**Results for crystals of three elements: degree of spin polarisation near the Fermi level, density, volume per atom and formation energy**

The degree of spin polarisation near the Fermi level, density, volume per atom and formation energy of 6 crystals of three elements were computed in VASP at the PBE level and are listed here.

```
crystal,degree of spin polarisation (%),density (g/cm³),volume per atom (Å³),formation energy (eV/atom)
Ca2RuO4 (I4/mmm),10,4.559,12.8,-2.10
Nb2CrN3 (I4/mmm),23,7.537,10.3,-0.81
Co3RuSi4 (R3),49,7.002,11.6,-0.58
CoNiPd2 (Pmm2),75,10.318,13.3,0.04
CoNi2Cu (F-43m),69,8.862,11.2,0.14
Co2NiRu3 (P-3m1),6,10.646,12.5,0.27
```

Where the formation energy is higher, the density is usually higher too. Compare Co3RuSi4 with Nb2CrN3: the formation energy is -0.58 eV/atom against -0.81 eV/atom, while the density is 7.002 g/cm³ against 7.537 g/cm³, so Co3RuSi4 has the lower density despite the higher formation energy.

Averaged over the 3 crystals that contain nickel, the density is 9.942 g/cm³, against 6.366 g/cm³ for the rest. The highest density in the table belongs to Co2NiRu3, at 10.646 g/cm³, and the lowest to Ca2RuO4, at 4.559 g/cm³.